Table of defect formation energy, density of states near the Fermi level, maximum shift of a host atom and outward shift of the neighbours for point defects in crystals that contain tellurium

The unnamed code was used with PBE for all entries. The table holds defect formation energy, density of states near the Fermi level, maximum shift of a host atom and outward shift of the neighbours. It covers 7 point defects in crystals that contain tellurium.

| crystal | crystal structure | defect | defect formation energy (eV) | DOS within 0.4 eV of the Fermi level (states/eV per atom) | max. shift of a host atom (Å) | mean outward shift of neighbours (Å) |
|---|---|---|---|---|---|---|
| ReMoTe2S2 | Imm2 | Te vacancy (next to 2 Mo and 1 Re), cell of 23 atoms | 1.723 | 0.380 | 0.11 | 0.07 |
| MoTe2 | – | Mo-on-Te antisite (site 1 of 2), sheet, cell of 36 atoms | 4.329 | 0.334 | 0.23 | 0.02 |
| CdSnTeSe | R3m | Sn-on-Te antisite, cell of 28 atoms | 1.258 | 0.237 | 0.35 | -0.05 |
| MnTe | NiAs type | Te vacancy, cell of 35 atoms | 2.029 | 0.376 | 0.37 | 0.32 |
| ZrSnTe4 | – | Te vacancy (next to 2 Sn and 1 Zr), sheet, cell of 35 atoms | 0.312 | 0.401 | 0.46 | 0.32 |
| AlGa2In3Te4S4 | Pm | Ga-on-S antisite (site 2 of 4), cell of 28 atoms | 1.368 | 0.263 | 0.62 | 0.02 |
| Hf2Te3S3 | – | Te vacancy (next to 1 S), sheet, cell of 31 atoms | -0.151 | 0.177 | 0.83 | -0.82 |

There is an inverse trend here. Where the defect formation energy is higher, the maximum shift of a host atom is mostly smaller. The Mo-on-Te antisite in MoTe2 and the Te vacancy in ReMoTe2S2 break this trend. The Mo-on-Te antisite in MoTe2 has the higher defect formation energy of the two, 4.329 eV against 1.723 eV. Yet its maximum shift of a host atom is larger: 0.23 Å against 0.11 Å. Among these crystals, the Mo-on-Te antisite in MoTe2 has the highest defect formation energy. The Te vacancy in Hf2Te3S3 has the lowest one. All defects here carry no charge. Atoms are exchanged with the pure elements.